Point defects in crystals that contain phosphorus: gap between filled and empty levels, distance to the site's neighbours and change in volume per atom

This table covers 10 point defects in crystals that contain phosphorus. It shows gap between filled and empty levels, distance to the site's neighbours and change in volume per atom. These were computed with HSE06, using the unnamed plane-wave code.

| crystal | crystal structure | defect | gap between filled and empty levels (eV) | mean distance to neighbours (Å) | change in volume (%) |
|---|---|---|---|---|---|
| KPH2O4 | Fdd2 | Ge-doped, cell of 32 atoms | 2.2 | 1.7523 | 4.374 |
| SrRuP2O8 | C2/m | 3.12% N | 2.0 | 1.6762 | 0.203 |
| CuPN2 | I-42d | 10% Mo | 1.9 | 1.9045 | 2.847 |
| AuPO4 | C2/c | Pt-doped, cell of 36 atoms | 1.8 | 1.9501 | 0.273 |
| ZnSnP2 | I-42d | 5% Br | 1.0 | 2.8319 | 1.889 |
| InHgPSe | R3m | 14.3% Ga | 0.6 | 2.4219 | -1.771 |
| MgGeP2 | I-42d | 10% Ag | 0.2 | 2.5005 | -0.403 |
| RhP2 | P2_1/c | Fe-doped, cell of 36 atoms | 0.0 | 2.2504 | -1.197 |
| InP | zinc blende | Sr-doped, cell of 32 atoms | 0.0 | 2.8718 | 2.642 |
| Ga3B4P7 | I-4m2 | 6.67% Ge | 0.0 | 2.3012 | -0.151 |

The distance to the site's neighbours ranges from 1.6762 Å for SrRuP2O8 with 3.12% N to 2.8718 Å for Sr-doped InP. Gap between filled and empty levels and distance to the site's neighbours tend to move in opposite directions. Where the gap between filled and empty levels is larger, the distance to the site's neighbours is usually smaller. ZnSnP2 with 5% Br and Fe-doped RhP2 are one exception. The gap between filled and empty levels of ZnSnP2 with 5% Br is larger (1.0 eV against 0.0 eV). But its distance to the site's neighbours is larger (2.8319 Å against 2.2504 Å). Consider the 3 crystals that contain oxygen. On average their distance to the site's neighbours is 1.7929 Å. The remaining crystals average 2.4403 Å.